The density of states near the Fermi level and work function in the following table are calculated values. They were obtained with r2SCAN in VASP for 8 films that contain rhodium. The structures used here come from an earlier relaxation with PBEsol, not with the method of the present calculations.

```
crystal        crystal structure                     film  DOS within 0.2 eV of the Fermi level (states/eV per atom)  work function (eV)
BaRh2As2(101)             I4/mmm                    7.7 Å                                                       0.29               3.798
LaRh2B2C(100)             I4/mmm                    5.8 Å                                                       0.36               3.894
RhPb(10-10)               P6/mmm                   16.4 Å                                                       0.48               4.079
Al3Rh(110)                P4/mmm                    6.0 Å                                                       0.60               4.569
Rh2Ir3W5(100)                  –  11 Å, Rh at the surface                                                       0.71               4.852
Hf2VRh(110)               P4/mmm                    9.1 Å                                                       0.91               4.140
RhRu(100)                     C2                   12.6 Å                                                       1.08               4.692
RhRu2(001)                  Cmcm                    6.4 Å                                                       1.32               5.103
```

The density of states near the Fermi level ranges from 0.29 states/eV per atom for BaRh2As2(101) to 1.32 states/eV per atom for RhRu2(001). Crystals with a larger work function tend to have a higher density of states near the Fermi level as well. Al3Rh(110) and Hf2VRh(110) go against this tendency. The work function is 4.569 eV for Al3Rh(110) and 4.140 eV for Hf2VRh(110), so it is larger for Al3Rh(110), but the density of states near the Fermi level of Al3Rh(110) is lower: 0.60 states/eV per atom compared with 0.91 states/eV per atom.